This table collects calculated mean nearest-neighbour distance and density for 10 crystals of space group P3m1 that contain carbon. The calculations were carried out in GPAW 26.7.0 with PBEsol. The mean atomic mass was not calculated but simply worked out from each formula.

```
crystal,mean nearest-neighbour distance (Å),mean atomic mass (u),density (g/cm³)
HfNbW4C6,2.18,89.9,14.0
HfTaNbC3,2.24,81.4,11.9
Zr4Hf2B5C,2.38,65.7,7.9
Si5Pb3C4,2.07,67.5,6.6
TiNb3Al2C2,2.32,50.6,5.9
Ti3Nb3Al2C4,2.25,43.7,5.7
Zr2Si4Ge3C3,2.14,45.7,4.4
Si6Ge5C,2.28,45.3,3.8
Si12SnC3,2.10,30.7,3.1
Si7C5,1.85,21.4,3.0
```

Crystals whose mean atomic mass is higher mostly turn out to have a higher density as well. One exception concerns Si5Pb3C4 and Zr4Hf2B5C. The mean atomic mass is higher for Si5Pb3C4 (67.5 u) than for Zr4Hf2B5C (65.7 u), while the density of Si5Pb3C4, at 6.6 g/cm³, is lower than that of Zr4Hf2B5C, at 7.9 g/cm³. Although the atoms of Si5Pb3C4 are heavier, it is the less dense of the two because they take up more room, with a volume per atom of 16.965 Å³ compared with 13.862 Å³ for Zr4Hf2B5C. Density is the mean atomic mass divided by the volume per atom, so this fully accounts for the difference. Of the crystals in the table, HfNbW4C6 has the highest density (14.0 g/cm³) and Si7C5 has the lowest density (3.0 g/cm³). Taking the 3 crystals that contain hafnium on their own gives a mean density of 11.3 g/cm³, while the rest of the table averages 4.6 g/cm³.

This type of calculation does not establish that every crystal listed can be made. Some of them exist only on paper.